Table of change in volume per atom, distance to the site's neighbours, substitution energy and maximum gap near the Fermi level for phosphorus-doped crystals

For 11 phosphorus-doped crystals, we calculated the change in volume per atom, distance to the site's neighbours, substitution energy and maximum gap near the Fermi level with HSE06, using the unnamed plane-wave code. The results are collected in the table.

| crystal | crystal structure | defect | change in volume (%) | mean distance to neighbours (Å) | substitution energy (eV) | max. gap near the Fermi level (eV) |
|---|---|---|---|---|---|---|
| AgInTe2 | I-42d | P-doped, cell of 32 atoms | -2.4 | 2.488 | 1.7 | 0.93 |
| Ga2TeSe2 | I4_1md | P-doped, cell of 30 atoms | -0.5 | 2.351 | 2.0 | 2.13 |
| TiFe4Si3 | P4/mmm | P-doped, cell of 32 atoms | -0.2 | 2.333 | 1.9 | 0.89 |
| ZnHg3Se2S2 | Pmm2 | P-doped, cell of 32 atoms | -0.2 | 2.453 | 1.7 | 0.39 |
| In2SeS2 | I4_1md | P-doped, cell of 40 atoms | 1.0 | 2.533 | 2.2 | 1.61 |
| Ba3ZnN2O | P4/mmm | P-doped, cell of 28 atoms | 4.3 | 2.125 | -0.8 | 1.64 |
| ZnGeO3 | Pnma | P-doped, cell of 40 atoms | 4.5 | 2.282 | 6.7 | 1.69 |
| TiO2 | I4_1/amd | P-doped, cell of 30 atoms | 5.3 | 2.355 | 7.4 | 1.87 |
| ZnAl2O4 | spinel | P-doped, cell of 28 atoms | 5.6 | 2.268 | 8.9 | 2.49 |
| Sr2TiO4 | I4/mmm | P-doped, cell of 35 atoms | 6.6 | 2.372 | 8.3 | 1.83 |
| MgWO4 | P2/c | P-doped, cell of 24 atoms | 12.9 | 1.725 | 6.7 | 1.89 |

On the whole, the substitution energy rises with the change in volume per atom: where the change in volume per atom is larger, the substitution energy is mostly higher too. One exception is P-doped Ba3ZnN2O, whose change in volume per atom of 4.3 % is larger than the -0.5 % of P-doped Ga2TeSe2, whilst its substitution energy, -0.8 eV, is lower than 2.0 eV. If you split the table into the 6 crystals that contain oxygen and the rest, the mean substitution energy is 6.2 eV for the first group and 1.9 eV for the second. The highest substitution energy in the table belongs to P-doped ZnAl2O4 and the lowest substitution energy to P-doped Ba3ZnN2O.

All defects here carry no charge. Their energies refer to atoms exchanged with the pure elements.